## Selenium vacancies compared by maximum shift of a host atom and outward shift of the neighbours

This table covers 16 selenium vacancies and gives maximum shift of a host atom and outward shift of the neighbours for each. The values come from r2SCAN+D3(BJ) calculations run in VASP 6.6.1.

```
crystal	crystal structure	defect	max. shift of a host atom (Å)	mean outward shift of neighbours (Å)
NbSe2	P-6m2	Se vacancy (site 1 of 4), cell of 35 atoms	0.649	0.28
SiSe2	P2_1/c	Se vacancy (site 4 of 4), cell of 23 atoms	0.532	-0.01
Sb4Te3Se3	P-1	Se vacancy (3-fold site), cell of 29 atoms	0.509	-0.15
GeSn2Se6	P-31m	Se vacancy, cell of 26 atoms	0.313	0.25
In4Se3S	P3m1	Se vacancy (site 3 of 3), cell of 31 atoms	0.253	-0.25
NiTeSe	P3m1	Se vacancy, cell of 26 atoms	0.237	0.18
TaMoSe4	P-6m2	Se vacancy (next to 3 Ta), cell of 23 atoms	0.155	-0.12
Ga4TeSe3	P3m1	Se vacancy (site 2 of 3), cell of 31 atoms	0.145	-0.14
ZrHfTe2Se2	P-3m1	Se vacancy, cell of 23 atoms	0.102	0.10
WSeS	P-6m2	Se vacancy (site 2 of 2), cell of 35 atoms	0.099	-0.09
WMoSe4	P-6m2	Se vacancy (next to 3 W), cell of 23 atoms	0.094	-0.08
W2SeS3	P3m1	Se vacancy, cell of 23 atoms	0.081	-0.07
Ta2Se	P4/nmm	Se vacancy, cell of 23 atoms	0.078	-0.04
NbMoSe2S2	P3m1	Se vacancy (next to 3 Mo), cell of 23 atoms	0.065	-0.02
Mo2Se3S	P-6m2	Se vacancy (site 2 of 3), cell of 35 atoms	0.050	-0.03
Hf3SeS5	P3m1	Se vacancy, cell of 35 atoms	0.049	0.05
```

The maximum shift of a host atom of the Se vacancy in NbSe2 is the largest here, at 0.649 Å. That of the Se vacancy in Hf3SeS5 is the smallest, at 0.049 Å. In this table the maximum shift of a host atom neither rises nor falls with the outward shift of the neighbours in any clear way. Averaged over the 6 crystals that contain sulfur, the maximum shift of a host atom is 0.100 Å. Over all other crystals it is 0.281 Å.